For 12 crystals of space group R-3m, the volume per atom, density of states near the Fermi level and Fermi velocity were calculated with SCAN in VASP 6.6.1 and are given below.

```
crystal  volume per atom (Å³)  DOS within 0.2 eV of the Fermi level (states/eV per atom)  mean Fermi velocity (×10⁵ m/s)
ZrTaSi2                  18.0                                                      0.556                            4.49
TiAl                     16.6                                                      1.052                            2.83
PtIr                     14.2                                                      1.126                            5.52
TaPd                     16.0                                                      0.778                            5.23
Sc2GeS                   19.3                                                      0.260                            4.93
Sc2SeS                   19.0                                                      0.490                            4.21
Sc2TeSe                  22.8                                                      0.557                            3.33
ScInTe2                  30.9                                                      0.209                            2.41
ZrMoSi2                  17.2                                                      0.580                            3.61
Ru                       13.4                                                      0.784                            5.74
AlSb                     22.2                                                      0.502                           14.13
InBi                     29.4                                                      0.571                           11.27
```

A larger volume per atom mostly goes with a lower density of states near the Fermi level. The trend does not hold for InBi compared with Sc2SeS. With a volume per atom of 29.4 Å³ against 19.0 Å³, InBi still has the higher density of states near the Fermi level, 0.571 states/eV per atom against 0.490 states/eV per atom. The density of states near the Fermi level ranges from 0.209 states/eV per atom for ScInTe2 to 1.126 states/eV per atom for PtIr.